The work function and maximum atomic spin moment of 8 films with (001) faces follow. They were calculated with SIESTA, using PBE. Structures: relaxed first with PBEsol, a separate method.

```
crystal       crystal structure                    film  work function (eV)  max. spin moment of an atom (μB)
Co2Cu(001)                 P2/m                   6.1 Å                4.87                               1.7
Ni(001)                       –  9 Å, Ni at the surface                4.69                               0.7
CoRuSi2(001)               P2_1                  13.7 Å                4.41                               0.6
MnSe(001)             rock salt                   5.2 Å                4.38                               4.5
CrSb2(001)                 Pnnm                   6.3 Å                4.04                               3.9
Ni2Pt(001)                 Immm                   3.9 Å                3.79                               0.9
Ti3O5(001)                 Cmcm                  14.9 Å                3.00                               0.0
Sr2CrO4(001)             I4/mmm                   6.3 Å                2.18                               1.7
```

Sorting by work function gives no clear order in the maximum atomic spin moment. The work function ranges from 2.18 eV for Sr2CrO4(001) to 4.87 eV for Co2Cu(001). CoRuSi2(001) and MnSe(001) have nearly the same work function: 4.41 eV and 4.38 eV. Their maximum atomic spin moment differs clearly: 0.6 μB and 4.5 μB.